Using GPAW 26.7.0 with PBEsol, we obtained the band gaps of 7 crystals that contain chlorine, listed below. The crystal structures were relaxed beforehand with PBE. Unlike the other columns, the mean atomic mass follows from the composition.

```
crystal               mean atomic mass (u)  band gap (eV)
Cs2Au2I3Cl3 (Fmm2)                   114.7          0.989
NaCl (CsCl type)                      29.2          3.822
Na3LiBr3Cl (R3m)                      43.9          4.146
Cs2BaPbCl6 (P4/mmm)                   82.3          2.683
Li2Au3Cl6 (C2/m)                      74.3          0.000
Ti4HCl (P2/m)                         38.0          0.000
GaCuPCl (I2_12_12_1)                  49.9          0.837
```

Across these crystals, the mean atomic mass gives little guide to the band gap.